# Computed mean nearest-neighbour distance and density of selected crystals of space group I4/mmm that contain gold

This table gives the mean nearest-neighbour distance and density of 18 crystals of space group I4/mmm that contain gold, as obtained from MACE-MPA-0 calculations carried out in MACE. Unlike the other columns, the mean atomic mass does not come from the calculations but simply from the formula.

| crystal | mean atomic mass (u) | mean nearest-neighbour distance (Å) | density (g/cm³) |
|---|---|---|---|
| LuAu2 | 190 | 2.953 | 15.607 |
| NdAu2Sn2 | 155 | 2.911 | 10.449 |
| Au | 197 | 2.889 | 17.952 |
| HfAu2 | 191 | 2.884 | 16.962 |
| LiAu8 | 176 | 2.870 | 16.576 |
| Nb3Au4 | 152 | 2.863 | 14.119 |
| MgAu2 | 139 | 2.863 | 12.688 |
| InAu2 | 170 | 2.839 | 14.091 |
| LaAu2Ge2 | 136 | 2.739 | 10.500 |
| K5NaAu2O2 | 64 | 2.727 | 3.878 |
| CuAuSn | 126 | 2.724 | 11.121 |
| CuAu2 | 152 | 2.714 | 15.697 |
| NiAuSn | 125 | 2.690 | 11.641 |
| AlCu5Au2 | 92 | 2.578 | 11.091 |
| V8Au | 67 | 2.539 | 8.076 |
| Au2SeO2 | 101 | 2.346 | 12.070 |
| Ba3Au2O6 | 82 | 2.300 | 7.751 |
| Na5Au3O4 | 64 | 2.197 | 6.425 |

Looking down the table, one sees that the mean atomic mass mostly follows the density: crystals with a higher density usually have a higher mean atomic mass. A comparison of Au2SeO2 with NdAu2Sn2 runs against this tendency: Au2SeO2 has a higher density (12.070 g/cm³ against 10.449 g/cm³), and yet its mean atomic mass, 101 u, is lower than the 155 u of NdAu2Sn2. The volume per atom is 24.7 Å³ for NdAu2Sn2 and 13.9 Å³ for Au2SeO2. Since density is mean atomic mass over volume per atom, this larger volume makes NdAu2Sn2 the less dense crystal even though its atoms are heavier on average. CuAu2 and InAu2 are likewise an exception, since CuAu2 has the higher density, 15.697 g/cm³ compared with 14.091 g/cm³, but a mean atomic mass that is lower: 152 u compared with 170 u. The lower density of InAu2 comes from the room its atoms take up: the volume per atom is 20.0 Å³, while that of CuAu2 is 16.1 Å³. As density is mean atomic mass over volume per atom, this outweighs the heavier atoms of InAu2. Averaged over the 4 crystals that contain oxygen, the density is 7.531 g/cm³. For the others, the mean is 13.326 g/cm³. The density is highest for Au (17.952 g/cm³) and lowest for K5NaAu2O2 (3.878 g/cm³).